# Work function and density of states near the Fermi level computed for films that contain platinum

We calculate the work function and density of states near the Fermi level of 17 films that contain platinum with r2SCAN in VASP, and the following table reports the results. We take the crystal structures from relaxations carried out beforehand with PBEsol.

```
crystal          crystal structure                    film  work function (eV)  DOS within 0.2 eV of the Fermi level (states/eV per atom)
Pt2Ru3(001)                      –  9 Å, Pt at the surface                 5.4                                                       1.00
Ni2PdPt(001)                     –  9 Å, Pt at the surface                 5.3                                                       0.82
FeCo2Pt(110)                     –  8 Å, Pt at the surface                 5.2                                                       0.69
FeNi2Pt(110)                  Pmmm                   8.4 Å                 5.1                                                       0.85
CoNi2Pt2(010)                 Imm2                   7.2 Å                 5.1                                                       0.96
PtSi(100)                        –  8 Å, Si at the surface                 5.0                                                       0.33
PdPtSi2(010)                Pmn2_1                  11.1 Å                 4.9                                                       0.28
PdPtGe2(010)                Pmc2_1                   6.2 Å                 4.9                                                       0.45
Al4CoPtRu2(110)             P4/mmm                   8.4 Å                 4.9                                                       0.54
NiPtSiGe(100)               Pmn2_1                   7.1 Å                 4.8                                                       0.39
Al5Ni4Pt(110)               P4/mmm                   8.2 Å                 4.8                                                       0.45
Cu5Pt(10-10)                 P-3m1                   6.8 Å                 4.7                                                       0.36
Pt2Ge3(001)                   Pnma                   9.3 Å                 4.7                                                       0.30
Al2Pt(110)                       –  8 Å, Al at the surface                 4.5                                                       0.41
Al4Ni3Pt(100)                 Cmmm                  11.6 Å                 4.4                                                       0.47
TiPt(001)                     Pmma                  19.3 Å                 3.9                                                       0.87
Zr4ZnPt(100)                  C2/m                   5.4 Å                 3.7                                                       1.28
```

In this table the work function and the density of states near the Fermi level show no clear relation.